For 9 crystals of space group Pmmm we have calculated the net spin moment per atom, Fermi velocity and density of states near the Fermi level with LDA, using SIESTA, and the results are collected in the following table. The crystal structures had been relaxed beforehand with another method, PBEsol. Unlike the other columns, the mean atomic mass is not calculated but follows from the formula alone.

| crystal | mean atomic mass (u) | net moment per atom (μB) | mean Fermi velocity (×10⁵ m/s) | DOS within 0.2 eV of the Fermi level (states/eV per atom) |
|---|---|---|---|---|
| AlCo2Ni | 51 | 0.6 | 2.0 | 1.30 |
| TiAlCoRh | 59 | 0.0 | 2.6 | 0.87 |
| TiMnGa2 | 61 | 0.6 | 3.2 | 0.73 |
| AlCo2Rh | 62 | 0.0 | 2.1 | 1.45 |
| Ni3Pd | 71 | 0.6 | 2.2 | 1.70 |
| AlCo2Pt | 85 | 0.6 | 2.3 | 1.21 |
| Fe2CoPt | 91 | 1.8 | 2.8 | 1.16 |
| FeNi2Pt | 92 | 1.1 | 2.6 | 1.11 |
| Fe2PdPt | 103 | 1.6 | 4.3 | 0.66 |

Crystals with a higher Fermi velocity tend to have a lower density of states near the Fermi level, though the rule is not without exceptions. Ni3Pd is an exception: its Fermi velocity is higher than that of AlCo2Ni (2.2 ×10⁵ m/s against 2.0 ×10⁵ m/s), yet its density of states near the Fermi level is higher, 1.70 states/eV per atom against 1.30 states/eV per atom.